## Results for crystals of space group P4/mmm that contain molybdenum: density, formation energy and mean nearest-neighbour distance

We report the density, formation energy and mean nearest-neighbour distance of 19 crystals of space group P4/mmm that contain molybdenum. All values were computed with PET-OMat-S in UPET 0.3.1.

```
crystal	density (g/cm³)	formation energy (eV/atom)	mean nearest-neighbour distance (Å)
Al3Mo	4.60	-0.02	2.7653
Ti2VMoSi8	4.70	-0.41	2.6029
Nb2VMoSi8	5.50	-0.43	2.6078
Ti3Cu2Mo	6.75	-0.10	2.6723
Al5AgWMo	6.95	-0.07	2.7452
TiMoCN	7.00	-0.65	2.1383
Ta2VMoSi8	7.25	-0.41	2.6020
VMoN2	7.63	-0.58	2.1148
Nb2MoN3	8.26	-0.65	2.1631
NbMoN2	8.48	-0.51	2.1962
NbMo3N4	8.70	-0.32	2.1649
Nb3Co12Mo	9.40	-0.12	2.5356
AgMo3	9.98	0.43	2.7232
TiTaMo2	10.67	-0.10	2.7673
Nb2Ru9Mo	11.25	-0.07	2.7234
NbRu6Mo	11.34	-0.06	2.7144
TaMoN2	12.03	-0.55	2.1885
Ta2NbMo3	12.18	-0.15	2.7982
Ta4Co2WMo	14.77	-0.10	2.7349
```

Moving one element down its group gives VMoN2 −0.58 eV/atom, NbMoN2 −0.51 eV/atom, TaMoN2 −0.55 eV/atom. The formation energy is not monotonic along this series. In most cases, the crystals with a larger mean nearest-neighbour distance also have a higher formation energy.

Compare Ta2NbMo3 with NbRu6Mo. The mean nearest-neighbour distance is larger for Ta2NbMo3 (2.7982 Å against 2.7144 Å). The formation energy is lower for Ta2NbMo3 (−0.15 eV/atom against −0.06 eV/atom). A similar mean nearest-neighbour distance does not imply a similar formation energy here. AgMo3 and Ta4Co2WMo have mean nearest-neighbour distances of 2.7232 Å and 2.7349 Å but formation energies of 0.43 eV/atom and −0.10 eV/atom.